# Calculated density and mean nearest-neighbour distance for crystals that contain indium

For 17 crystals that contain indium, the density and mean nearest-neighbour distance were calculated with PET-OMat-S in UPET 0.3.1 and collected in the table below. The mean atomic mass came from the formula alone and needed no calculation.

```
crystal	structure	density (g/cm³)	mean atomic mass (u)	mean nearest-neighbour distance (Å)
LaIn	I4/mmm	6.868	127	3.31
AlIn	Fd-3m	5.199	71	3.09
RbIn6Ag4	P-6m2	7.195	110	2.99
InAu	Cmmm	11.936	156	2.89
Nb8In	I4/mmm	8.439	95	2.86
InAg4Ge	P-6m2	8.944	103	2.80
La2AlInSiGe	Imm2	5.826	87	2.76
GaIn2As3	P6_3mc	5.227	87	2.59
GaIn2As2P	Imm2	5.017	80	2.51
Al2In3As2P3	R3m	4.219	64	2.50
AlGa3In4As4P4	P1	4.649	70	2.48
AlGaIn2As2P2	P1	4.476	67	2.46
AlInAsP	R3m	4.129	62	2.45
Nb2InCoS2	Pm	7.014	71	2.36
YScIn2N4	I-4m2	6.612	52	2.29
InAlN2	Cmmm	6.524	42	2.13
GaInO3	R32	6.632	47	2.06
```

The largest mean nearest-neighbour distance was calculated for LaIn, at 3.31 Å, and the smallest mean nearest-neighbour distance for GaInO3, at 2.06 Å. The table showed a tendency for crystals of larger mean nearest-neighbour distance to have a higher mean atomic mass. An exception was AlIn: its mean nearest-neighbour distance of 3.09 Å was larger than the 2.80 Å of InAg4Ge, yet its mean atomic mass, 71 u, was lower than that of InAg4Ge, 103 u. With a mean nearest-neighbour distance of 2.89 Å, InAu was close to Nb8In (2.86 Å), but its mean atomic mass of 156 u differed clearly from the 95 u of Nb8In. These calculations gave no evidence on whether all the crystals can be made, and some are known only on paper.